The table below lists the mean nearest-neighbour distance and density of 13 crystals that contain hafnium, as calculated with BLYP in SIESTA 5.4.2. It should be kept in mind that the mean atomic mass is determined by the formula, not by the calculations.

| crystal | mean atomic mass (u) | mean nearest-neighbour distance (Å) | density (g/cm³) |
|---|---|---|---|
| Hf4BC3 (Pm-3m) | 95.1 | 2.373 | 11.825 |
| BaCaHf2O6 (P4/mmm) | 63.0 | 2.256 | 7.071 |
| ZrHfSi2S2 (Imma) | 65.0 | 2.655 | 6.014 |
| HfGeO4 (P-4m2) | 52.5 | 1.984 | 7.594 |
| HfSi (Pnma) | 103.3 | 2.630 | 9.574 |
| HfIr (CsCl type) | 185.4 | 2.879 | 16.756 |
| Hf3SnO8 (Amm2) | 65.2 | 2.076 | 9.001 |
| SrHfSi3O9 (P-6c2) | 35.3 | 1.756 | 4.112 |
| HfTiO4 (P-4m2) | 48.4 | 1.995 | 7.168 |
| Sr2HfNbO6 (P4/mmm) | 54.3 | 2.235 | 6.317 |
| HfO2 (P4_2/nmc) | 70.2 | 2.077 | 9.890 |
| Ca2HfSnO6 (Amm2) | 47.3 | 2.128 | 5.392 |
| ZrHfW2C4 (C2/m) | 85.7 | 2.255 | 11.921 |

A higher mean atomic mass is, for the most part, accompanied by a higher density. ZrHfSi2S2 departs from this trend. Its mean atomic mass is higher than that of HfGeO4 (65.0 u against 52.5 u), yet its density is lower (6.014 g/cm³ against 7.594 g/cm³). Density is the mean atomic mass divided by the volume per atom. For ZrHfSi2S2, the volume per atom is 17.9 Å³, against 11.5 Å³ for HfGeO4, and this larger volume more than offsets its heavier atoms. That is why ZrHfSi2S2 is the less dense crystal. A similar exception is presented by HfSi and ZrHfW2C4. Of the two, HfSi has the higher mean atomic mass (103.3 u and 85.7 u, respectively), while its density of 9.574 g/cm³ is nonetheless lower than the value of 11.921 g/cm³ obtained for ZrHfW2C4. The atoms of HfSi take up more room than those of ZrHfW2C4, at 17.9 Å³ per atom compared with 11.9 Å³. Because density equals the mean atomic mass divided by the volume per atom, this is sufficient to make HfSi the less dense of the two, even though its atoms are heavier. At the extremes of the table are HfIr, whose density of 16.756 g/cm³ is the highest density listed, and SrHfSi3O9, whose density of 4.112 g/cm³ is the lowest density.